## Computed transverse speed of sound, band gap and Young's modulus for crystals of space group Cm

In a series of VASP calculations with PBE, the transverse speed of sound, band gap and Young's modulus were determined for 11 crystals of space group Cm, and the table summarizes the outcome.

| crystal | transverse speed of sound (km/s) | band gap (eV) | Young's modulus (GPa) |
|---|---|---|---|
| Sc2SiGeO7 | 4.01 | 4.347 | 157.2 |
| ZrTiPb2O6 | 1.92 | 2.847 | 76.9 |
| In2SiGeO7 | 3.13 | 2.240 | 134.5 |
| Mg2Cd2TeSe3 | 1.83 | 1.019 | 39.7 |
| Cs2Rb2Se3S3 | 1.27 | 1.008 | 14.5 |
| Al3GaSbAs2P | 3.14 | 0.546 | 95.0 |
| Al2InSb2As | 2.47 | 0.382 | 70.0 |
| AlGa2P2N | 3.90 | 0.368 | 147.2 |
| GeSnS2 | 2.18 | 0.275 | 53.7 |
| GaIn3Sb4 | 1.95 | 0.000 | 51.9 |
| GaIn5As6 | 2.24 | 0.000 | 67.8 |

The calculated transverse speed of sound reaches its largest value for Sc2SiGeO7, namely 4.01 km/s, and its smallest for Cs2Rb2Se3S3, namely 1.27 km/s. A general tendency emerges from the data, in that a higher transverse speed of sound is usually found in crystals with a higher Young's modulus. One pair that departs from this trend is ZrTiPb2O6 and GeSnS2. Although the Young's modulus of ZrTiPb2O6 is higher (76.9 GPa compared with 53.7 GPa), its transverse speed of sound of 1.92 km/s is lower than the 2.18 km/s found for GeSnS2. Splitting the table into the 3 crystals that contain aluminium and the rest, we obtain mean transverse speed of sound values of 3.17 km/s and 2.32 km/s, respectively.